Computed minimum direct gaps for a set of crystals of three elements

The table below lists the minimum direct gaps of 8 crystals of three elements, as calculated with PBEsol in CP2K 2026.2. All structures were relaxed beforehand with r2SCAN, and these geometries were kept for the present calculations. The column of mean atomic mass is given for reference and follows from the formula alone.

```
crystal              minimum direct gap (eV)  mean atomic mass (u)
SrWO4 (I4_1/a)                           4.4                    56
LaTaO4 (Cmc2_1)                          3.5                    64
HfSnO4 (P2/c)                            3.4                    60
LaAlO3 (R3m)                             3.4                    43
Sr3WO6 (Fm-3m)                           2.9                    54
Ti3N2O3 (Cm)                             1.7                    27
Mg2In2O5 (P6_3/mmc)                      1.6                    40
LiBC (P6_3/mmc)                          1.3                    10
```

The minimum direct gaps range from 1.3 eV for LiBC to 4.4 eV for SrWO4. When the crystals are compared in pairs, the one with the larger minimum direct gap usually also has the higher mean atomic mass. A counterexample is SrWO4, whose minimum direct gap (4.4 eV) is larger than that of LaTaO4 (3.5 eV) but whose mean atomic mass (56 u) is lower than the value for LaTaO4 (64 u).